### Crystals that contain indium and their calculated mean nearest-neighbour distance, formation energy and density

We consider 14 crystals that contain indium. Their mean nearest-neighbour distance, formation energy and density, given in the table, are results of PBE calculations carried out in VASP. The mean atomic mass in the table is not a result of the calculations. It follows directly from the chemical formula.

```
crystal        structure  mean nearest-neighbour distance (Å)  formation energy (eV/atom)  mean atomic mass (u)  density (g/cm³)
Al8In3Pb           P-3m1                               2.9103                      0.1885                 63.96              5.0
In2Pt8Bi          P4/mmm                               2.8460                     -0.2664                181.75             16.8
In5P4N               R3m                               2.4586                     -0.0681                 71.20              4.9
In3AsP2             P4mm                               2.6178                     -0.0098                 80.22              5.8
Al2Ga2InSb4As         Cm                               2.6374                     -0.1749                 87.02              4.8
In4Sb3As            P3m1                               2.7976                     -0.1270                112.44              5.4
In2TeS              Ima2                               2.8348                     -0.3387                 97.32              5.3
LiMg2In2Ni3        P-4m2                               2.6961                     -0.2251                 57.66              6.2
InSbAsP             Pmm2                               2.6726                      0.0136                 85.62              5.8
Ga2In4As3P3           Cm                               2.5239                     -0.2624                 76.37              4.9
AlGaIn3As5            Cm                               2.5416                     -0.2965                 81.58              5.0
Ga5In2As7            R3m                               2.5110                     -0.2902                 78.76              5.1
InCu                R-3m                               2.7994                      0.1754                 89.18              8.0
GaInB2N4              Pm                               1.6791                     -0.2041                 32.77              5.8
```

Among these crystals, Al8In3Pb has the highest formation energy and In2TeS the lowest. In this table, the mean nearest-neighbour distance and the formation energy show no clear relation to each other. For the 5 crystals that contain gallium, the mean formation energy amounts to -0.2456 eV/atom, compared with -0.0731 eV/atom for the remainder of the table. A comparison of LiMg2In2Ni3 and InSbAsP is instructive. Their mean nearest-neighbour distances nearly coincide, at 2.6961 Å and 2.6726 Å, while their formation energies are -0.2251 eV/atom and 0.0136 eV/atom.